Listed here are 10 crystals that contain silver with their maximum zone-centre phonon frequency without LO shift and minimum direct gap, each obtained from a PBE calculation in CP2K.

| crystal | structure | max. phonon at Γ, no LO shift (cm⁻¹) | minimum direct gap (eV) |
|---|---|---|---|
| AlAgTe2 | I-42d | 303 | 0.9 |
| LiAg3O2 | R-3m | 751 | 0.8 |
| AgCl | wurtzite | 190 | 1.2 |
| Ag4Br3Cl | Pm-3m | 121 | 2.6 |
| CuAg3O2 | R-3m | 623 | 0.1 |
| KAgBr2 | P-3m1 | 139 | 2.2 |
| Ag2SeBr6 | Fm-3m | 222 | 1.1 |
| AgBiO2 | C2/c | 352 | 1.5 |
| CoAgO2 | R-3m | 614 | 0.5 |
| BaAg2Se2 | I4/mmm | 152 | 0.6 |

As a rule, a higher maximum zone-centre phonon frequency without LO shift goes along with a smaller minimum direct gap in this table. The trend does not hold for AgBiO2 and BaAg2Se2. Although AgBiO2 has the higher maximum zone-centre phonon frequency without LO shift (352 cm⁻¹ against 152 cm⁻¹), its minimum direct gap is larger: 1.5 eV against 0.6 eV.